### Table: change in volume per atom and distance to the site's neighbours of point defects in crystals that contain palladium

The table lists the change in volume per atom and distance to the site's neighbours of 11 point defects in crystals that contain palladium, calculated with SevenNet-l3i5 in SevenNet.

```
crystal      crystal structure                      defect  change in volume (%)  mean distance to neighbours (Å)
Co5Ni4Pd                  P3m1                      25% Fe                  -0.6                             2.49
PdSe2                     Pa-3  Sb-doped, cell of 24 atoms                   1.3                             2.66
MnCoNiPd                  Pmmm                      25% Zn                   1.4                             2.66
Ni2PdPtSi4                  Pm  Au-doped, cell of 32 atoms                   0.9                             2.68
FePd                      R-3m                      25% Mn                  -1.2                             2.70
TiPd3                 P6_3/mmc  Nb-doped, cell of 48 atoms                   0.3                             2.79
NiCuPd4Sn2                Pmmm                      25% Pt                   0.0                             2.81
Ti3Pd5                  P4/mmm  Sc-doped, cell of 32 atoms                   0.9                             2.95
In2Au3Pd6Bi             I4/mmm  Mg-doped, cell of 24 atoms                   0.1                             2.98
CeMgPd                   P-62m  In-doped, cell of 27 atoms                   2.2                             3.15
BaPd2As2                P4/mmm                     16.7% K                   0.6                             3.66
```

- No consistent trend links the change in volume per atom to the distance to the site's neighbours across these crystals.
- Crystals that contain nickel, 4 in total, average 2.66 Å in distance to the site's neighbours, compared with 2.98 Å for the remaining ones.
- Across the table, BaPd2As2 with 16.7% K is at the top end of the distance to the site's neighbours range with 3.66 Å, and Co5Ni4Pd with 25% Fe is at the bottom end with 2.49 Å.